Screening of crystals that contain silver by mean nearest-neighbour distance and density of states near the Fermi level

We ran PBEsol calculations in the unnamed code for 9 crystals that contain silver. The table gives the resulting mean nearest-neighbour distance and density of states near the Fermi level for each of them.

```
crystal	mean nearest-neighbour distance (Å)	DOS within 0.2 eV of the Fermi level (states/eV per atom)
CsAgF3 (I4/mcm)	2.310	0.22
CoAgMo6 (Pm-3)	2.470	1.14
In2Ni4CuAg (Pm)	2.557	0.52
AlAg (C2/m)	2.611	0.23
Cu2AgSn (Pmn2_1)	2.698	0.29
AgHgI2 (P3m1)	2.848	0.94
Ag5PdSn2 (Pm)	2.858	0.30
InAg (WC type)	2.919	0.27
ZrAg (R-3m)	2.964	1.02
```

The highest density of states near the Fermi level belongs to CoAgMo6 and the lowest density of states near the Fermi level to CsAgF3, with 1.14 states/eV per atom and 0.22 states/eV per atom respectively. In this table, the mean nearest-neighbour distance and the density of states near the Fermi level show no clear relation to each other. A nearly equal mean nearest-neighbour distance, 2.848 Å for AgHgI2 and 2.858 Å for Ag5PdSn2, does not mean a similar density of states near the Fermi level: here it is 0.94 states/eV per atom against 0.30 states/eV per atom.